Computed net spin moments per atom of selected crystals of space group P4/mmm

Listed are 7 crystals of space group P4/mmm with their net spin moments per atom, as calculated by PBE in FLEUR MaX-R8.1. The crystal structures had been relaxed beforehand with PBEsol. The mean atomic mass is not a result of the calculations but follows from the formula.

| crystal | mean atomic mass (u) | net moment per atom (μB) |
|---|---|---|
| ZrVN2 | 42.5 | 0.28 |
| CoNiW2 | 121.3 | 0.15 |
| Mn3Zn4Re | 76.6 | 1.20 |
| Co9Ni2Pt | 70.2 | 1.39 |
| Mn3Zn4Fe | 60.3 | 1.31 |
| AlFeCo2 | 50.2 | 1.20 |
| Fe9Ni2Pt | 67.9 | 2.11 |

The mean atomic mass and the net spin moment per atom do not appear to be related in any clear way here. The 3 crystals that contain iron have a mean net spin moment per atom of 1.54 μB, the others one of 0.76 μB.